# Calculated maximum atomic spin moment and mean nearest-neighbour distance of films with (001) faces

We calculated the maximum atomic spin moment and mean nearest-neighbour distance of 11 films with (001) faces with LDA as implemented in SIESTA, and the table that follows reports the values obtained.

```json
[
  {"crystal": "VO2(001)", "crystal structure": "P4_2/mnm", "film": "4.2 Å", "max. spin moment of an atom (μB)": 0.7, "mean nearest-neighbour distance (Å)": 1.793},
  {"crystal": "NiCu2Ag(001)", "crystal structure": "–", "film": "9 Å, Ni at the surface", "max. spin moment of an atom (μB)": 0.0, "mean nearest-neighbour distance (Å)": 2.445},
  {"crystal": "CoAg(001)", "crystal structure": "–", "film": "8 Å, Co at the surface", "max. spin moment of an atom (μB)": 1.9, "mean nearest-neighbour distance (Å)": 2.589},
  {"crystal": "Co3Se4(001)", "crystal structure": "C2/m", "film": "5.3 Å", "max. spin moment of an atom (μB)": 0.3, "mean nearest-neighbour distance (Å)": 2.198},
  {"crystal": "Mg2TiAl3Cu2(001)", "crystal structure": "–", "film": "14 Å, Ti at the surface", "max. spin moment of an atom (μB)": 1.0, "mean nearest-neighbour distance (Å)": 2.526},
  {"crystal": "Hf3V2O10(001)", "crystal structure": "–", "film": "8 Å, V at the surface", "max. spin moment of an atom (μB)": 0.9, "mean nearest-neighbour distance (Å)": 1.891},
  {"crystal": "CrGeTe2(001)", "crystal structure": "Pnnm", "film": "8.1 Å", "max. spin moment of an atom (μB)": 3.8, "mean nearest-neighbour distance (Å)": 2.720},
  {"crystal": "Fe4Co(001)", "crystal structure": "I4/mmm", "film": "7.0 Å", "max. spin moment of an atom (μB)": 2.9, "mean nearest-neighbour distance (Å)": 2.380},
  {"crystal": "MnAu2(001)", "crystal structure": "I4/mmm", "film": "8.7 Å", "max. spin moment of an atom (μB)": 3.8, "mean nearest-neighbour distance (Å)": 2.707},
  {"crystal": "HfTiZn(001)", "crystal structure": "–", "film": "11 Å, Hf at the surface", "max. spin moment of an atom (μB)": 0.0, "mean nearest-neighbour distance (Å)": 2.721},
  {"crystal": "Sr2CrO4(001)", "crystal structure": "I4/mmm", "film": "6.3 Å", "max. spin moment of an atom (μB)": 1.5, "mean nearest-neighbour distance (Å)": 2.088}
]
```

Sorting the crystals by maximum atomic spin moment does not bring their mean nearest-neighbour distance into any recognizable order.